**Crystals of space group C222 that contain oxygen: calculated volume per atom, density and formation energy**

Listed below are 11 crystals of space group C222 that contain oxygen with their volume per atom, density and formation energy, all calculated with MACE-MPA-0 using MACE.

```
crystal    volume per atom (Å³)  density (g/cm³)  formation energy (eV/atom)
ZrHf2TaO8                 14.05            7.459                      −3.450
ZrHf2SiO8                 12.90            6.481                      −3.341
Zr2TiNbO8                 13.78            4.530                      −3.178
Ti3NbO8                   12.32            4.093                      −3.064
Hf2GeO6                   22.19            4.370                      −2.886
AlSi2O6                   15.26            2.166                      −2.735
TiGe2O6                   18.04            2.958                      −2.237
HfGe2SnO8                 12.63            6.251                      −2.177
ZrGe2SnO8                 12.82            5.218                      −2.111
Ge2SnO6                   18.74            3.543                      −1.646
SiC2O6                    10.17            2.687                      −1.503
```

Within this table, the volume per atom cannot be read from the formation energy. Crystals that contain germanium, 5 in number, have a mean volume per atom of 16.88 Å³, while the rest average 13.08 Å³. Among these crystals, the volume per atom is largest for Hf2GeO6 (22.19 Å³) and smallest for SiC2O6 (10.17 Å³).